Table entries give the change in volume per atom and distance to the site's neighbours for 17 point defects in crystals that contain sulfur. These values come from r2SCAN+D3(BJ)-ATM calculations carried out in the unnamed plane-wave code.

```json
[
  {"crystal": "Zr3Se4S2", "crystal structure": "R3", "defect": "Sb-doped, cell of 36 atoms", "change in volume (%)": 0.2, "mean distance to neighbours (Å)": 2.8985},
  {"crystal": "Mo4Se3S5", "crystal structure": "P3m1", "defect": "Bi-doped, cell of 36 atoms", "change in volume (%)": 1.2, "mean distance to neighbours (Å)": 2.8838},
  {"crystal": "Cd3SeS2", "crystal structure": "P3m1", "defect": "Cl-doped, cell of 24 atoms", "change in volume (%)": 2.4, "mean distance to neighbours (Å)": 2.7658},
  {"crystal": "WMoSeS3", "crystal structure": "P3m1", "defect": "11.1% Bi", "change in volume (%)": 2.1, "mean distance to neighbours (Å)": 2.6527},
  {"crystal": "ZrMoS4", "crystal structure": "P-6m2", "defect": "Cl-doped, −1.6% biaxial strain in the (0001) plane, cell of 24 atoms", "change in volume (%)": 0.3, "mean distance to neighbours (Å)": 2.6071},
  {"crystal": "HfS3", "crystal structure": "P2_1/m", "defect": "Nb-doped, cell of 48 atoms", "change in volume (%)": -0.7, "mean distance to neighbours (Å)": 2.5715},
  {"crystal": "PdSeS", "crystal structure": "Pca2_1", "defect": "Sb-doped, cell of 24 atoms", "change in volume (%)": -1.6, "mean distance to neighbours (Å)": 2.5673},
  {"crystal": "Ta3S5", "crystal structure": "P1", "defect": "5% Cl", "change in volume (%)": 0.2, "mean distance to neighbours (Å)": 2.5389},
  {"crystal": "ZnS", "crystal structure": "P6_3mc", "defect": "Sb-doped, cell of 48 atoms", "change in volume (%)": 1.6, "mean distance to neighbours (Å)": 2.5338},
  {"crystal": "In2S3", "crystal structure": "R-3c", "defect": "Ga-doped, cell of 30 atoms", "change in volume (%)": -1.6, "mean distance to neighbours (Å)": 2.5034},
  {"crystal": "WMoS4", "crystal structure": "P-6m2", "defect": "11.1% Sc, −0.5% biaxial strain in the (0001) plane", "change in volume (%)": -0.9, "mean distance to neighbours (Å)": 2.4739},
  {"crystal": "TiS2", "crystal structure": "CdI2 type", "defect": "Nb-doped, cell of 27 atoms", "change in volume (%)": 0.1, "mean distance to neighbours (Å)": 2.4519},
  {"crystal": "HfS2", "crystal structure": "CdI2 type", "defect": "Rh-doped, cell of 27 atoms", "change in volume (%)": -3.6, "mean distance to neighbours (Å)": 2.4404},
  {"crystal": "Ga2In2Se3S", "crystal structure": "P3m1", "defect": "16.7% As", "change in volume (%)": -0.5, "mean distance to neighbours (Å)": 2.3651},
  {"crystal": "CuInS2", "crystal structure": "I-42d", "defect": "Rh-doped, cell of 32 atoms", "change in volume (%)": -2.3, "mean distance to neighbours (Å)": 2.3064},
  {"crystal": "HgS", "crystal structure": "zinc blende", "defect": "Si-doped, cell of 54 atoms", "change in volume (%)": 0.1, "mean distance to neighbours (Å)": 2.1702},
  {"crystal": "ZrSeS", "crystal structure": "C2/m", "defect": "12.5% N", "change in volume (%)": -2.3, "mean distance to neighbours (Å)": 2.0659}
]
```

The change in volume per atom ranges from -3.6 % for Rh-doped HfS2 to 2.4 % for Cl-doped Cd3SeS2. The change in volume per atom and the distance to the site's neighbours tend to increase together. The tendency does not hold for Nb-doped TiS2 and Sb-doped PdSeS: Nb-doped TiS2 has the larger change in volume per atom, 0.1 % against -1.6 %, but a smaller distance to the site's neighbours, 2.4519 Å against 2.5673 Å.